Calculated values of elastic constant C33, transverse speed of sound, lattice parameter a and heat capacity at 300 K for crystals of space group R3c

Using PET-OMAD-S in UPET, we calculate the elastic constant C33, transverse speed of sound, lattice parameter a and heat capacity at 300 K for each of 8 crystals of space group R3c. The table shows the values.

```json
[
  {"crystal": "AlGaO3", "C33 (GPa)": 384.8, "transverse speed of sound (km/s)": 4.82, "a (Å)": 4.890, "isobaric heat capacity at 300 K (J/(K·mol of atoms))": 17.76},
  {"crystal": "ScAlO3", "C33 (GPa)": 240.1, "transverse speed of sound (km/s)": 4.94, "a (Å)": 5.065, "isobaric heat capacity at 300 K (J/(K·mol of atoms))": 17.95},
  {"crystal": "AlInO3", "C33 (GPa)": 223.4, "transverse speed of sound (km/s)": 3.92, "a (Å)": 5.152, "isobaric heat capacity at 300 K (J/(K·mol of atoms))": 18.50},
  {"crystal": "LiTaO3", "C33 (GPa)": 266.6, "transverse speed of sound (km/s)": 3.46, "a (Å)": 5.137, "isobaric heat capacity at 300 K (J/(K·mol of atoms))": 19.33},
  {"crystal": "AlBiO3", "C33 (GPa)": 230.7, "transverse speed of sound (km/s)": 2.96, "a (Å)": 5.365, "isobaric heat capacity at 300 K (J/(K·mol of atoms))": 19.40},
  {"crystal": "LiNbO3", "C33 (GPa)": 226.4, "transverse speed of sound (km/s)": 3.82, "a (Å)": 5.131, "isobaric heat capacity at 300 K (J/(K·mol of atoms))": 19.41},
  {"crystal": "LiOsO3", "C33 (GPa)": 238.1, "transverse speed of sound (km/s)": 3.04, "a (Å)": 5.023, "isobaric heat capacity at 300 K (J/(K·mol of atoms))": 19.45},
  {"crystal": "NaNbO3", "C33 (GPa)": 188.7, "transverse speed of sound (km/s)": 3.41, "a (Å)": 5.498, "isobaric heat capacity at 300 K (J/(K·mol of atoms))": 20.21}
]
```

The transverse speed of sound tends to fall as the heat capacity at 300 K rises: where the heat capacity at 300 K is higher, the transverse speed of sound is mostly lower. NaNbO3 and AlBiO3 go against this tendency: NaNbO3 has the higher heat capacity at 300 K (20.21 J/(K·mol of atoms) against 19.40 J/(K·mol of atoms)), yet its transverse speed of sound is higher, 3.41 km/s against 2.96 km/s. The heat capacity at 300 K is highest for NaNbO3, at 20.21 J/(K·mol of atoms), and lowest for AlGaO3, at 17.76 J/(K·mol of atoms).